## Computed formation energy and maximum atomic spin moment for crystals that contain germanium

This table holds calculated formation energy and maximum atomic spin moment for 19 crystals that contain germanium, obtained with PBEsol in Quantum ESPRESSO. The mean atomic mass came from the formula, not from the calculations.

```
crystal       structure  mean atomic mass (u)  formation energy (eV/atom)  max. spin moment of an atom (μB)
AlFe4GeO8         F-43m                  32.2                      −1.584                               3.5
Fe2GeC4          spinel                  33.2                       1.060                               1.4
TiNi4GeO8         F-43m                  34.5                      −1.402                               1.5
MnGeO3              R3c                  35.1                      −1.530                               3.9
RuGe3O8            Immm                  37.2                      −1.559                               1.0
Mn2CdGeO6         P-3m1                  39.1                      −1.396                               2.7
AlFe3Ge           Pm-3m                  53.4                       0.812                               2.0
Ti2V3Ge3       P6_3/mcm                  58.3                      −0.431                               0.7
Co5Ni2SiGe3       P-6m2                  59.8                      −0.250                               1.0
Mn2ZnNi4Ge         C2/m                  60.3                      −0.213                               3.1
MnCo2Ge         Heusler                  61.4                      −0.247                               2.9
LiFe6Ge3Sn          R3m                  61.7                      −0.110                               2.0
MnCoAgGe          F-43m                  73.6                       0.218                               3.4
CoPdGe2            Pmm2                  77.7                      −0.245                               0.3
MnAgGe           I4/mmm                  78.5                       0.177                               3.1
VGe2Sn            P-4m2                  78.7                       0.557                               1.0
RuGe2            I4/mmm                  82.1                      −0.022                               0.2
MnAgPtGe          F-43m                 107.6                      −0.053                               3.8
La2Mn3Ir3Ge4       P2/m                 109.2                      −0.500                               2.5
```

Across the table, the formation energy gave no clear indication of the maximum atomic spin moment. The mean maximum atomic spin moment was 3.2 μB for the 8 crystals that contain manganese, against 1.3 μB for the rest.

MnGeO3 had the largest maximum atomic spin moment, 3.9 μB, and RuGe2 the smallest, 0.2 μB. A close match in formation energy between MnCo2Ge and CoPdGe2, −0.247 eV/atom and −0.245 eV/atom, did not carry over to the maximum atomic spin moment, which was 2.9 μB and 0.3 μB.